Shear modulus, minimum optical phonon frequency and longitudinal speed of sound across crystals that contain silicon

I ran MACE-MPA-0 calculations in MACE for 10 crystals that contain silicon. The table gives their shear modulus, minimum optical phonon frequency and longitudinal speed of sound.

```
crystal      structure  shear modulus (GPa)  min. optical phonon at Γ (cm⁻¹)  longitudinal speed of sound (km/s)
NbMo2Si5Ge          Cm                  147                              162                                 7.9
VSi3C4            P3m1                  104                              126                                 9.8
ZrNiRuSi2        I-4m2                   83                              122                                 6.7
Nb3Pt4WSi4          Pm                   83                               70                                 5.5
Ta5SiC6           P31m                   63                               74                                 5.2
Ni3PdSi4            R3                   51                              111                                 6.0
Pt2SiGe         P2_1/c                   51                               35                                 4.3
Ti3TaSi2Ge2       Pmmm                   49                               21                                 5.5
ZrTaSiN            R3m                   41                               95                                 4.6
TiSiO4           F-43m                   27                              -58                                 8.7
```

NbMo2Si5Ge comes out with the highest shear modulus, 147 GPa. At the other end is TiSiO4, with 27 GPa. Crystals with a higher shear modulus mostly have a higher minimum optical phonon frequency as well. It is a tendency, not a strict rule. Against this, Nb3Pt4WSi4 has a higher shear modulus than Ni3PdSi4 (83 GPa against 51 GPa). Its minimum optical phonon frequency, 70 cm⁻¹, is lower than that of Ni3PdSi4, 111 cm⁻¹. Please read the negative entries in the phonon table as imaginary frequencies. Each of them shows that the structure is not stable in this form. One limit applies to the whole list. The calculations do not show whether the crystals can be made, and some are only on paper.